## Computed mean nearest-neighbour distance, longitudinal speed of sound and elastic constant C13 across crystals of space group P3

For 10 crystals of space group P3, the mean nearest-neighbour distance, longitudinal speed of sound and elastic constant C13 were calculated with MACE-MPA-0 using MACE, and the results are given below.

```
crystal       mean nearest-neighbour distance (Å)  longitudinal speed of sound (km/s)  C13 (GPa)
Ta2WN3                                     2.0497                               5.130     203.39
Si9SnC2                                    2.0239                               6.031      32.50
Ta2MoN3                                    2.0530                               5.212     167.30
Si9Sn2C                                    2.2333                               5.469      30.82
SrLi2MgAsPO8                               1.7923                               6.341      50.09
Ta3Nb2VN6                                  2.0357                               5.827     170.66
Na2SnBiAsS6                                2.5491                               3.182      11.20
Hf3Ru3BiAs2                                2.6331                               4.491     137.86
Ta2VN3                                     2.0216                               5.902     190.24
Tl2SnBiAsS6                                2.5819                               2.619      11.99
```

Of all entries, Hf3Ru3BiAs2 has the largest mean nearest-neighbour distance, 2.6331 Å, and SrLi2MgAsPO8 the smallest, 1.7923 Å. As a tendency, longitudinal speed of sound and mean nearest-neighbour distance move in opposite directions across these crystals. The tendency does not hold for Si9Sn2C and Ta2WN3. With 5.469 km/s against 5.130 km/s, Si9Sn2C leads in longitudinal speed of sound, while its mean nearest-neighbour distance of 2.2333 Å is larger than the 2.0497 Å of Ta2WN3.